## Calculated minimum optical phonon frequency, density of states near the Fermi level and maximum zone-centre phonon frequency without LO shift of crystals that contain titanium

For 13 crystals that contain titanium, the minimum optical phonon frequency, density of states near the Fermi level and maximum zone-centre phonon frequency without LO shift were calculated with PBE, using VASP, and are collected in the following table.

```
crystal             min. optical phonon at Γ (cm⁻¹)  DOS within 0.2 eV of the Fermi level (states/eV per atom)  max. phonon at Γ, no LO shift (cm⁻¹)
Ti3VB4 (Pm)                                     254                                                       0.49                                 785.7
HfTi2C3 (P-3m1)                                 160                                                       0.15                                 680.1
YTi3N4 (Pm-3m)                                  159                                                       0.43                                 679.0
Ti3NbN4 (Pm-3m)                                 189                                                       0.45                                 550.4
TiPdSi2 (Pmc2_1)                                 86                                                       0.44                                 411.2
TiPtSiGe (Pmc2_1)                                81                                                       0.62                                 373.5
TiAl6Mo (C2/m)                                  165                                                       0.25                                 361.1
TiAl2Co (Heusler)                               138                                                       0.95                                 348.8
TiAl2Co (P3m1)                                   88                                                       0.77                                 331.7
LuTiSi (P4/nmm)                                  92                                                       0.90                                 302.4
TiZnNi2 (Pmmm)                                  152                                                       0.85                                 278.1
TiZn2Ni (Heusler)                               142                                                       0.54                                 275.8
Ti3Sn (Cu3Au type)                              155                                                       1.43                                 236.6
```

Where the density of states near the Fermi level is higher, the maximum zone-centre phonon frequency without LO shift is mostly lower. This does not hold for Ti3VB4 and TiAl6Mo. The density of states near the Fermi level of Ti3VB4 is higher (0.49 states/eV per atom against 0.25 states/eV per atom), but its maximum zone-centre phonon frequency without LO shift is higher, at 785.7 cm⁻¹ against 361.1 cm⁻¹. Another case of this kind is given by TiAl2Co (Heusler) and TiZn2Ni. The density of states near the Fermi level of TiAl2Co (Heusler) is higher, at 0.95 states/eV per atom against 0.54 states/eV per atom, but the maximum zone-centre phonon frequency without LO shift of TiAl2Co (Heusler) is higher, with 348.8 cm⁻¹ compared with 275.8 cm⁻¹ for TiZn2Ni. Of all crystals listed, Ti3Sn has the highest density of states near the Fermi level, at 1.43 states/eV per atom, and HfTi2C3 the lowest, at 0.15 states/eV per atom.